Using the unnamed code with PBEsol, we calculated the mean nearest-neighbour distance, surface energy and minimum direct gap of 10 films with (100) faces, and the results are collected in the table.

```
crystal           crystal structure    film  mean nearest-neighbour distance (Å)  surface energy (J/m²)  minimum direct gap (eV)
V2O5(100)                      Pmmn   8.8 Å                               1.6803                   0.69                    1.507
Cd4HgTe5(100)                   I-4   5.1 Å                               2.7044                   0.40                    1.730
NaScZn4N4(100)                 P2/m   5.8 Å                               2.0452                   0.78                    0.840
Sr2MgB2S6(100)                 C2/m   4.8 Å                               2.0782                   0.53                    1.990
AlIn2Cu3O6(100)                C2/m  10.1 Å                               1.8775                   1.24                    0.832
YSc2InN4(100)                 I-4m2   4.6 Å                               2.1660                   1.00                    0.975
SrS3(100)                      Aea2  10.1 Å                               2.2925                   0.32                    0.953
Zn4BeTe2Se3(100)               Imm2   4.0 Å                               2.3577                   0.31                    2.089
ZrO2(100)                  P4_2/nmc   5.4 Å                               2.0606                   1.76                    2.588
Ba2CdAs2(100)                Cmc2_1   6.8 Å                               2.8367                   0.84                    0.739
```

Among all entries, ZrO2(100) shows the largest minimum direct gap (2.588 eV) and Ba2CdAs2(100) the smallest (0.739 eV). Here, surface energy and minimum direct gap show no consistent connection.